### Band gaps for a set of crystals of two elements

For 10 crystals of two elements, the band gaps were calculated with MS2, using GPAW, and are given below. Structural relaxation had been done beforehand with r2SCAN. No calculation was needed for the mean atomic mass, which followed from the formula.

| crystal | structure | mean atomic mass (u) | band gap (eV) |
|---|---|---|---|
| PbO2 | Pbcn | 79.73 | 0.000 |
| TiO2 | fluorite | 26.62 | 1.607 |
| CsBi2 | cubic Laves | 183.62 | 0.000 |
| Cd7Pb | P4/mmm | 124.26 | 0.000 |
| Ge7Sn | Amm2 | 78.39 | 0.000 |
| GaSb | wurtzite | 95.74 | 0.302 |
| AlN | zinc blende | 20.49 | 3.636 |
| PtS | P4_2/mmc | 113.57 | 0.652 |
| SiSn | zinc blende | 73.40 | 0.923 |
| NaSb2 | cubic Laves | 88.84 | 0.000 |

Crystals with a larger band gap mostly had a lower mean atomic mass. One counterexample was PtS, whose band gap of 0.652 eV was larger than that of Ge7Sn, at 0.000 eV. Its mean atomic mass, 113.57 u, was nevertheless higher than the 78.39 u found for Ge7Sn.